The table below has 6 crystals that contain sulfur in it. The columns are elastic constant C11 and band gap. None of it is measured. It all comes from r2SCAN runs in the unnamed code.

| crystal | structure | C11 (GPa) | band gap (eV) |
|---|---|---|---|
| SnS | rock salt | 144 | 0.000 |
| Cu3AsS4 | I-42m | 112 | 0.000 |
| CdHgS2 | P-4m2 | 87 | 0.621 |
| CdS | rock salt | 137 | 0.753 |
| AgGaS2 | P3m1 | 113 | 1.228 |
| Be3CdSeS3 | R3m | 134 | 1.374 |

Mean band gap: 0.916 eV for the 3 crystals that contain cadmium, 0.409 eV for the others. In this set of crystals, the band gap and the elastic constant C11 don't show a clear connection.